The following table gathers 13 crystals that contain tin, together with their shear modulus and longitudinal speed of sound as calculated at the PBEsol level in the unnamed plane-wave code.

<table>
<tr><th>crystal</th><th>shear modulus (GPa)</th><th>longitudinal speed of sound (km/s)</th></tr>
<tr><td>Lu5Sn3 (P6_3/mcm)</td><td>51.1</td><td>3.76</td></tr>
<tr><td>Ti3SnPb2O9 (P-3m1)</td><td>96.2</td><td>6.48</td></tr>
<tr><td>Ge2SnPbSe4 (P4/mmm)</td><td>37.2</td><td>4.05</td></tr>
<tr><td>Si5Ge7Sn2 (Imm2)</td><td>46.2</td><td>5.38</td></tr>
<tr><td>Ge3Sn (Fmm2)</td><td>26.9</td><td>4.17</td></tr>
<tr><td>Ni2CuSn3 (R-3c)</td><td>48.8</td><td>4.60</td></tr>
<tr><td>Sn6Te5Se (C2/m)</td><td>29.4</td><td>3.65</td></tr>
<tr><td>ZnCdSn2As2P2 (P1)</td><td>31.0</td><td>4.47</td></tr>
<tr><td>Cd2SnS3 (P-3m1)</td><td>30.9</td><td>4.49</td></tr>
<tr><td>Si2GeSn (P31m)</td><td>45.1</td><td>5.51</td></tr>
<tr><td>WSnO5 (Cm)</td><td>62.8</td><td>5.50</td></tr>
<tr><td>SnSe2 (Pbca)</td><td>3.4</td><td>2.53</td></tr>
<tr><td>Cs2SnBr6 (Fm-3m)</td><td>6.2</td><td>2.06</td></tr>
</table>

As a rule, though not without exceptions, the crystals whose longitudinal speed of sound is higher are also those whose shear modulus is higher. Contrary to this tendency, Cd2SnS3 has a higher longitudinal speed of sound than Lu5Sn3 (4.49 km/s against 3.76 km/s), while its shear modulus is lower (30.9 GPa against 51.1 GPa). A further exception is Si2GeSn. Its longitudinal speed of sound of 5.51 km/s is higher than that of Ni2CuSn3, which has 4.60 km/s, but its shear modulus is lower, at 45.1 GPa compared with 48.8 GPa.